### Change in volume per atom and distance to the site's neighbours of point defects in crystals that contain tellurium

What follows are the calculated change in volume per atom and distance to the site's neighbours of 9 point defects in crystals that contain tellurium. The method was r2SCAN, and the program was VASP 6.6.1.

```
crystal     crystal structure                      defect  change in volume (%)  mean distance to neighbours (Å)
MgCd2Te2Se               P3m1  As-doped, cell of 24 atoms                -2.272                            2.591
Cd6Te2Se3S               P3m1                    16.7% Ga                -1.105                            2.601
Hg8Te7Se                 Pmm2                    12.5% Al                -0.404                            2.701
Cd3Hg2Te5                 R3m                    16.7% Ga                -0.349                            2.733
Cd8Te5Se3                  Pm                    6.25% In                 0.987                            2.809
In2TeSe                  R-3m                       25% P                -2.774                            2.834
PdTe                NiAs type  Bi-doped, cell of 32 atoms                 0.239                            2.869
LiInTe2                 I-42d  Sn-doped, cell of 32 atoms                 0.885                            2.930
Cs2Te3                 Cmc2_1                      25% Ba                -9.492                            3.772
```

The change in volume per atom spans a range from -9.492 % for Cs2Te3 with 25% Ba to 0.987 % for Cd8Te5Se3 with 6.25% In. Knowing the distance to the site's neighbours of a crystal here says little about its change in volume per atom.